# Calculated lattice thermal conductivity at 300 K and elastic constant C44 of crystals of space group P-43m

For 10 crystals of space group P-43m, the lattice thermal conductivity at 300 K and elastic constant C44 were calculated with PET-OMat-S in UPET. The values are given below.

| crystal | lattice thermal conductivity at 300 K (W/(m K)) | C44 (GPa) |
|---|---|---|
| GaB3P4 | 78 | 113.4 |
| GaAl3N4 | 104 | 167.7 |
| Si3Ge5 | 59 | 62.1 |
| Si7Ge | 63 | 71.0 |
| B4PN3 | 126 | 283.6 |
| Mg3ZnSe4 | 13 | 25.4 |
| AlIn3P4 | 33 | 44.9 |
| Cd4TeSe3 | 5 | 21.1 |
| Cd4SeS3 | 11 | 24.9 |
| Zn4SeS3 | 17 | 44.5 |

B4PN3 has the highest lattice thermal conductivity at 300 K (126 W/(m K)) and Cd4TeSe3 the lowest lattice thermal conductivity at 300 K (5 W/(m K)). Sorted by the elastic constant C44, the crystals stand in exactly the same order as sorted by the lattice thermal conductivity at 300 K.